I have now computed band gap, density and lattice parameter a for 9 crystals with the cubic perovskite structure with PBE, running Quantum ESPRESSO, and the results are collected in the following table. The mean atomic mass in the table is not a calculated result. It follows directly from the formula of each crystal.

```
crystal	band gap (eV)	mean atomic mass (u)	density (g/cm³)	a (Å)
BaReO3	0.0	74.31	9.3	4.0508
TaAgO3	1.7	67.36	8.8	3.9949
LaCoO3	0.0	49.17	7.2	3.8400
MnTlF3	1.2	63.26	6.6	4.3009
CsNbO3	1.4	54.76	6.4	4.1444
LaScO3	2.9	46.37	5.7	4.0670
BaCuF3	0.0	51.57	5.5	4.2812
BaAgF3	0.3	60.44	5.2	4.5810
CsCuCl3	0.0	60.56	4.1	4.9804
```

On the whole, a smaller lattice parameter a is mostly found in the crystals whose density is higher. The trend does not hold for BaReO3 and LaCoO3. Although the density of BaReO3 is higher (9.3 g/cm³ compared with 7.2 g/cm³), its lattice parameter a of 4.0508 Å is larger than the 3.8400 Å of LaCoO3. I split the table: the mean lattice parameter a is 4.0194 Å for the 5 crystals that contain oxygen and 4.5359 Å for the remaining ones.

As is usual for PBE, the calculated band gaps are likely smaller than measured ones. I expect the volumes to be slightly too large, as is usual for PBE, and the densities correspondingly slightly too low.